### Lattice parameter a and minimum direct gap for a set of crystals of space group Pmn2_1 that contain oxygen

The lattice parameter a and minimum direct gap in this table were calculated for 6 crystals of space group Pmn2_1 that contain oxygen with PBE+D3(BJ). The calculations were run in VASP 6.6.1.

| crystal | a (Å) | minimum direct gap (eV) |
|---|---|---|
| AlHO2 | 2.8443 | 6.0 |
| MgZnO2 | 3.2860 | 1.8 |
| SnO | 3.3508 | 1.9 |
| VAsO5 | 3.5964 | 1.8 |
| Bi2IClO2 | 3.8857 | 2.1 |
| NbAsO4 | 3.9332 | 2.6 |

For the crystals listed, the lattice parameter a and the minimum direct gap appear to be unrelated in any clear way.